The table below lists the density of states near the Fermi level and lattice parameter a of 8 crystals of space group Pm-3m that contain boron, as calculated with MS2 in VASP.

```
crystal  DOS within 0.2 eV of the Fermi level (states/eV per atom)   a (Å)
La3AlB                                                         1.0  5.2698
Sc3TlB                                                         0.8  4.6806
Ti3AlB                                                         0.6  4.2546
LaB6                                                           0.1  4.1344
Sc3InB                                                         0.9  4.6841
Hf4BC3                                                         0.3  4.6533
Sc3PbB                                                         0.2  4.6807
YRh3B                                                          0.7  4.1682
```

A larger lattice parameter a was usually found in the crystals whose density of states near the Fermi level was higher. One exception was YRh3B, whose density of states near the Fermi level of 0.7 states/eV per atom was higher than the 0.2 states/eV per atom of Sc3PbB, while its lattice parameter a, 4.1682 Å, was smaller than that of Sc3PbB, 4.6807 Å. The lattice parameter a ranged from 4.1344 Å for LaB6 to 5.2698 Å for La3AlB.